Covered here: 8 crystals of space group Pa-3, each with its minimum direct gap and Poisson's ratio as calculated by r2SCAN in VASP.

| crystal | minimum direct gap (eV) | Poisson's ratio |
|---|---|---|
| SnO2 | 1.65 | 0.291 |
| GeO2 | 1.85 | 0.244 |
| PtAs2 | 1.11 | 0.236 |
| PdP2 | 0.86 | 0.232 |
| AlAs | 0.79 | 0.224 |
| AlSb | 0.32 | 0.223 |
| PtP2 | 1.76 | 0.222 |
| SiO2 | 5.35 | 0.217 |

Between Poisson's ratio and minimum direct gap, the table shows no evident link. Among all entries, SnO2 shows the highest Poisson's ratio (0.291) and SiO2 the lowest (0.217).

Averaged over the 3 crystals that contain oxygen, the Poisson's ratio is 0.251. For the rest, it is 0.227. For SiO2 0.217, GeO2 0.244, SnO2 0.291, where one element moves down its group, the Poisson's ratio goes up at every step.